Table of minimum direct gap and mean nearest-neighbour distance for crystals that contain aluminium

Here we collect 19 crystals that contain aluminium. For each, the minimum direct gap and mean nearest-neighbour distance were calculated with PBE+D3(BJ), using GPAW.

```
crystal            minimum direct gap (eV)  mean nearest-neighbour distance (Å)
AlB3P4 (Pmm2)                         0.69                               1.9141
Al2AsP (P-4m2)                        1.44                               2.3945
AlB5N6 (R32)                          3.77                               1.4869
GaAlN2 (P-4m2)                        2.69                               1.9200
LiAlI4 (P-4m2)                        0.17                               2.6921
AlGaO3 (Pmn2_1)                       2.21                               1.7632
Al3SbAs2 (P3m1)                       0.78                               2.4882
AlIn2As3 (I-4m2)                      0.34                               2.5527
Al2O3 (R-3c)                          5.97                               1.8689
Ga3AlN4 (P3m1)                        2.16                               1.9450
AlInSbP (P3m1)                        0.15                               2.4882
ScAlCl6 (R3)                          3.83                               2.3573
NbAlAs2Br2 (Pm)                       0.64                               2.5245
Al2SbAs (Pmn2_1)                      0.92                               2.5051
AlGa3Sb2P2 (Amm2)                     0.31                               2.4664
AlInO3 (P6_3/mmc)                     2.62                               1.9490
Al2GaSb3 (I-4m2)                      0.80                               2.6586
AlOF (Pmmn)                           5.58                               1.8572
Al2GaN3 (P3m1)                        2.88                               1.9055
```

For the minimum direct gap, the two extremes are Al2O3, at 5.97 eV, and AlInSbP, at 0.15 eV. Crystals with a larger minimum direct gap mostly have a smaller mean nearest-neighbour distance, although this is a tendency rather than a strict rule. An exception appears with ScAlCl6 and AlGaO3. The mean nearest-neighbour distance of ScAlCl6 is larger (2.3573 Å, against 1.7632 Å for AlGaO3), even though ScAlCl6 has the larger minimum direct gap (3.83 eV, against 2.21 eV). Although AlB5N6 and ScAlCl6 share nearly the same minimum direct gap, 3.77 eV and 3.83 eV, they differ clearly in mean nearest-neighbour distance, which is 1.4869 Å for AlB5N6 and 2.3573 Å for ScAlCl6.